The values below are lattice parameters a of 11 crystals of space group F-43m that contain selenium, computed with PBEsol as implemented in the unnamed plane-wave code. Unlike the other columns, the mean atomic mass comes directly from the formula, not from the calculations.

```
crystal       a (Å)  mean atomic mass (u)
GaMo4Se8     10.119                  83.5
LiAlNi4Se8   10.126                  64.3
Ta4GaTe4Se4  10.838                 124.6
Cr4GaSe8      9.790                  70.0
Ta4AlTe4Se4  10.850                 121.3
Cu8Se3O       9.870                  63.4
InCo4AuSe8   10.211                  84.2
GaW4Se8      10.117                 110.5
Ta4InTe4Se4  10.993                 128.1
Cr4InAgSe8   10.640                  75.9
Ta4FeTe4Se4  10.773                 123.5
```

The lattice parameter a ranges from 9.790 Å for Cr4GaSe8 to 10.993 Å for Ta4InTe4Se4. Where the mean atomic mass is higher, the lattice parameter a is usually larger too. The tendency does not hold for GaW4Se8 and Cr4InAgSe8. With 110.5 u against 75.9 u, GaW4Se8 leads in mean atomic mass, while its lattice parameter a of 10.117 Å is smaller than the 10.640 Å of Cr4InAgSe8. Averaged over the 4 crystals that contain tellurium, the lattice parameter a is 10.864 Å, compared with 10.125 Å for the rest. The series Ta4AlTe4Se4 10.850 Å, Ta4GaTe4Se4 10.838 Å, Ta4InTe4Se4 10.993 Å changes only one element, down its group, yet the lattice parameter a goes up at some steps and down at others.